# Computed minimum direct gaps of selected crystals of space group R3m

Calculations with PBE+D3 in SIESTA 5.4.2 supplied the minimum direct gaps shown below for 10 crystals of space group R3m. Structural relaxation had been carried out earlier with PBE+D3(BJ). The mean atomic mass requires no calculation beyond the formula itself.

```
crystal,mean atomic mass (u),minimum direct gap (eV)
CaMgPCl,32.7,2.03
CaMgPBr,43.8,2.15
K4PbCS,58.2,1.02
K4PbTeC,71.9,0.97
Ga2TeSe,86.5,0.36
SbAsTe2S,96.8,0.31
Sb2Te2S,106.2,0.48
Bi2Sb2Te3Se3,128.1,0.22
Bi2Te2Se,150.4,0.40
Bi3SbTe6,151.4,0.19
```

Of the crystals listed, CaMgPBr has the largest minimum direct gap, at 2.15 eV, and Bi3SbTe6 the smallest, at 0.19 eV. A higher mean atomic mass generally goes with a smaller minimum direct gap in this table, with some exceptions. The tendency does not hold for Sb2Te2S and Ga2TeSe. With a mean atomic mass of 106.2 u, Sb2Te2S exceeds Ga2TeSe (86.5 u), while its minimum direct gap of 0.48 eV is larger than the 0.36 eV of Ga2TeSe.